# Computed band gaps for crystals of two elements

For 13 crystals of two elements, we calculated band gaps with r2SCAN+D4 in VASP. The results are in the table. The relaxed structures come from PBE. The mean atomic mass was not computed. It is taken from each formula.

```
crystal              mean atomic mass (u)  band gap (eV)
CdSe (zinc blende)                     96          0.954
LiCl (wurtzite)                        21          6.629
RbH (rock salt)                        43          3.332
NaAg2 (cubic Laves)                    80          0.000
Mg2Cu5 (I4/mmm)                        52          0.000
CuS2 (Pa-3)                            43          0.000
Cu2O (Pn-3m)                           48          0.691
CO2 (P4_12_12)                         15          7.362
HgTe (P6_3/mmc)                       164          0.000
Si3N4 (P6_3/m)                         20          4.862
InAg3 (Cu3Au type)                    110          0.000
MgAu (CsCl type)                      111          0.000
InP (zinc blende)                      73          0.878
```

Crystals with a higher mean atomic mass mostly have a smaller band gap. Compare CdSe and CuS2. CdSe has a higher mean atomic mass (96 u, against 43 u for CuS2), but a larger band gap (0.954 eV, against 0.000 eV).